# Table of Fermi velocity, formation energy, density and volume per atom, crystals that contain ruthenium

Calculation setup: PBE, code VASP. The table gives Fermi velocity, formation energy, density and volume per atom for 12 crystals that contain ruthenium.

| crystal | mean Fermi velocity (×10⁵ m/s) | formation energy (eV/atom) | density (g/cm³) | volume per atom (Å³) |
|---|---|---|---|---|
| Ru3Mo (P-6m2) | 4.642 | 0.042 | 11.6 | 14.3 |
| RuRe (P-3m1) | 5.488 | -0.033 | 16.6 | 14.4 |
| Al2Ru (antifluorite) | 7.448 | -0.325 | 5.1 | 16.8 |
| RuWN (R3m) | 3.213 | 0.102 | 14.0 | 11.8 |
| CuAgIrRu (P3m1) | 4.494 | 0.177 | 13.2 | 14.6 |
| Ru2W (P-3m1) | 3.664 | 0.208 | 14.3 | 14.9 |
| NiPtRu2 (P4mm) | 3.673 | 0.017 | 13.9 | 13.6 |
| RuMoN2 (P-6m2) | 3.184 | 0.207 | 9.1 | 10.3 |
| AlCu2Ru (P4/mmm) | 3.199 | 0.052 | 8.1 | 13.0 |
| VRuN2 (P4/mmm) | 2.650 | -0.050 | 7.9 | 9.5 |
| TiAlAgRu (F-43m) | 3.652 | -0.322 | 7.7 | 15.3 |
| Ti2RuRe (Heusler) | 4.529 | -0.557 | 10.7 | 14.9 |

The largest volume per atom in the table belongs to Al2Ru (16.8 Å³), the smallest to VRuN2 (9.5 Å³). Sorting by Fermi velocity roughly sorts by volume per atom as well, with a higher Fermi velocity usually meaning a larger volume per atom. Ru3Mo goes against this: its Fermi velocity is higher than that of TiAlAgRu (4.642 ×10⁵ m/s against 3.652 ×10⁵ m/s), yet its volume per atom is smaller (14.3 Å³ against 15.3 Å³). Mean volume per atom: 10.5 Å³ for the 3 crystals that contain nitrogen, 14.6 Å³ for the remaining ones.